Results for crystals that contain tantalum: maximum atomic spin moment and mean nearest-neighbour distance

Using GPAW with PBEsol, I calculated the maximum atomic spin moment and mean nearest-neighbour distance of 9 crystals that contain tantalum, and these are the values.

```json
[
  {"crystal": "TaFeO4", "structure": "C2/m", "max. spin moment of an atom (μB)": 3.968, "mean nearest-neighbour distance (Å)": 1.913},
  {"crystal": "TaFeO4", "structure": "Cmm2", "max. spin moment of an atom (μB)": 3.959, "mean nearest-neighbour distance (Å)": 1.960},
  {"crystal": "TaFeO4", "structure": "Cmmm", "max. spin moment of an atom (μB)": 3.925, "mean nearest-neighbour distance (Å)": 1.987},
  {"crystal": "TaFeO4", "structure": "P2_1/c", "max. spin moment of an atom (μB)": 3.915, "mean nearest-neighbour distance (Å)": 1.981},
  {"crystal": "TaCrN2", "structure": "P4/mmm", "max. spin moment of an atom (μB)": 2.248, "mean nearest-neighbour distance (Å)": 2.110},
  {"crystal": "Li2TaVGa2S8", "structure": "C2/m", "max. spin moment of an atom (μB)": 1.472, "mean nearest-neighbour distance (Å)": 2.374},
  {"crystal": "Ta2Co", "structure": "antifluorite", "max. spin moment of an atom (μB)": 0.540, "mean nearest-neighbour distance (Å)": 2.545},
  {"crystal": "TaNbIr4Mo2Si4", "structure": "Pm", "max. spin moment of an atom (μB)": 0.342, "mean nearest-neighbour distance (Å)": 2.441},
  {"crystal": "TaNbCo4", "structure": "F-43m", "max. spin moment of an atom (μB)": 0.192, "mean nearest-neighbour distance (Å)": 2.485}
]
```

The maximum atomic spin moment ranges from 0.192 μB for TaNbCo4 to 3.968 μB for TaFeO4 (C2/m). In general, where the mean nearest-neighbour distance is larger, the maximum atomic spin moment tends to be smaller.

TaFeO4 (Cmmm) and TaFeO4 (P2_1/c) go against this. TaFeO4 (Cmmm) has the larger mean nearest-neighbour distance of the two (1.987 Å against 1.981 Å), but its maximum atomic spin moment of 3.925 μB is larger than the 3.915 μB of TaFeO4 (P2_1/c). The 4 crystals that contain oxygen have a mean maximum atomic spin moment of 3.942 μB, the others one of 0.959 μB.